Crystals that contain arsenic, with computed density, band gap and volume per atom

The table below lists the density, band gap and volume per atom of 8 crystals that contain arsenic, as calculated with PBEsol+D3(BJ)-ATM in the unnamed plane-wave code. The mean atomic mass is included for reference. It is fixed by the formula and does not come from the calculations.

\begin{tabular}{lrrrrr}
\hline
crystal & structure & density (g/cm³) & band gap (eV) & mean atomic mass (u) & volume per atom (Å³) \\
\hline
Al2AsP & P3m1 & 3.141 & 1.5 & 40.0 & 21.125 \\
AlAs & zinc blende & 3.795 & 1.3 & 51.0 & 22.296 \\
Ga3AsP2 & P3m1 & 4.689 & 1.2 & 57.7 & 20.424 \\
NaMgAs & P4/nmm & 3.127 & 1.2 & 40.7 & 21.630 \\
Al3AsP2 & P3m1 & 2.904 & 1.2 & 36.3 & 20.758 \\
Al4GaAs4P & R3m & 3.875 & 1.1 & 50.8 & 21.780 \\
MgSiAs2 & I-42d & 3.706 & 1.0 & 50.6 & 22.651 \\
In3AsP2 & P3m1 & 5.202 & 0.3 & 80.2 & 25.610 \\
\hline
\end{tabular}

The highest density in the table is found for In3AsP2, at 5.202 g/cm³, and the lowest density for Al3AsP2, at 2.904 g/cm³. If the crystals are compared pairwise, the one with the higher mean atomic mass mostly also has the higher density. An exception to this is found in AlAs and Al4GaAs4P. The mean atomic mass of AlAs is higher (51.0 u against 50.8 u), yet its density is lower, at 3.795 g/cm³ compared with 3.875 g/cm³. The density follows from two quantities: the mean atomic mass, in u, and the volume per atom, in Å³. Their quotient, multiplied by 1.6605, gives the density in g/cm³. If one element is taken down its group as in Al3AsP2 2.904 g/cm³, Ga3AsP2 4.689 g/cm³, In3AsP2 5.202 g/cm³, each step is accompanied by a rise in density.